## Worked example on crystals of space group Pm: densities

The values in the table were not taken from experiment but calculated with PBEsol in SIESTA 5.4.2: they gave the densities of 17 crystals of space group Pm. We obtained the mean atomic mass from the formula of each crystal, not from the calculations.

```
crystal        density (g/cm³)  mean atomic mass (u)
Si7C                      2.49                  26.1
ZrSi4GeN8                 3.87                  27.7
Si5GeSn2                  3.89                  56.3
Si4Ge2SnC                 4.12                  48.5
AlGa4In3P8                4.16                  56.1
In6SbAsP4                 5.03                  84.1
AlGaIn2Sb4                5.27                 101.7
Ga2B2Sb3As                5.60                  75.2
Cd4Te2SeS                 5.69                 102.0
Zr3HfSi4                  6.81                  70.6
Pb2SeSO6                  6.91                  62.1
ZrHf2TiSi4                7.69                  76.1
CoNiPd2Ge4                8.85                  77.6
TiTaSiGe                  8.87                  82.4
Ni2PdPtSi2Ge2             9.13                  77.5
HfVNiPt5Si8              10.40                  93.0
CoPt3Si3Ge               11.56                 100.1
```

- The density was highest for CoPt3Si3Ge and lowest for Si7C, with values of 11.56 g/cm³ and 2.49 g/cm³.
- Crystals with a higher density mostly had a higher mean atomic mass as well, though the tendency was not strict.
- This did not hold for Ni2PdPtSi2Ge2 and AlGaIn2Sb4. Although the density was higher for Ni2PdPtSi2Ge2 (9.13 g/cm³) than for AlGaIn2Sb4 (5.27 g/cm³), the mean atomic mass of Ni2PdPtSi2Ge2 (77.5 u) was lower than that of AlGaIn2Sb4 (101.7 u).
- Although the atoms of AlGaIn2Sb4 were heavier on average, AlGaIn2Sb4 had the lower density. This followed from the volume per atom, 32.0 Å³ for AlGaIn2Sb4 and 14.1 Å³ for Ni2PdPtSi2Ge2. Density is mean atomic mass over volume per atom, and the difference in volume outweighed the difference in mass.